**Net spin moments per atom for a set of crystals that contain sulfur**

Below are the net spin moments per atom of 10 crystals that contain sulfur. They come from r2SCAN calculations in VASP. Before these calculations, all structures had been relaxed with PBEsol. Mean atomic masses are taken from the formula alone. Whether every crystal here can be made is not settled by these calculations. Some are hypothetical.

| crystal | net moment per atom (μB) | mean atomic mass (u) |
|---|---|---|
| Sr2VReS6 (Fm-3m) | 0.0 | 60.48 |
| Fe2PbS3 (Cmcm) | 0.8 | 69.18 |
| NaLiMn4S8 (F-43m) | 1.0 | 36.15 |
| EuS (rock salt) | 3.5 | 92.01 |
| FeCu6GeS8 (F-43m) | 0.2 | 47.89 |
| LaFeS3 (cubic perovskite) | 0.7 | 58.19 |
| YFeS3 (cubic perovskite) | 0.6 | 48.19 |
| MnNiS2 (R-3m) | 1.2 | 44.44 |
| GdS (rock salt) | 0.0 | 94.66 |
| LiCrS2 (P-3m1) | 0.7 | 30.76 |

The net spin moment per atom does not follow the mean atomic mass in any clear way here.